Calculated density of states near the Fermi level and defect formation energy of point defects in crystals that contain strontium

The values of density of states near the Fermi level and defect formation energy in this table are calculated, not measured. They come from r2SCAN runs in the unnamed code for 7 point defects in crystals that contain strontium.

| crystal | crystal structure | defect | DOS within 0.4 eV of the Fermi level (states/eV per atom) | defect formation energy (eV) |
|---|---|---|---|---|
| SrCu2Sb2 | P4/nmm | Sr vacancy, cell of 29 atoms | 0.334 | 3.6 |
| SrNi2Ge | P6_3/mmc | Sr interstitial, cell of 33 atoms | 0.606 | 3.2 |
| SrPtSb | P-6m2 | Sb vacancy, +0.75% biaxial strain in the (0001) plane, cell of 23 atoms | 0.490 | 3.1 |
| Sr4AlMoO8 | Cmmm | Al interstitial, cell of 29 atoms | 0.086 | 1.4 |
| BaSr3 | Fm-3m | Ba interstitial, cell of 33 atoms | 1.353 | 1.3 |
| SrPt3P | P4/nmm | Pt interstitial, cell of 31 atoms | 0.283 | 1.1 |
| SrAlGe | P-6m2 | Al-on-Ge antisite, cell of 24 atoms | 0.351 | 0.7 |

The highest density of states near the Fermi level here is 1.353 states/eV per atom, for the Ba interstitial in BaSr3. The lowest is 0.086 states/eV per atom, for the Al interstitial in Sr4AlMoO8. No clear link between density of states near the Fermi level and defect formation energy appears here.

Each defect is neutral. The pure elements serve as the source and sink of atoms in the energies.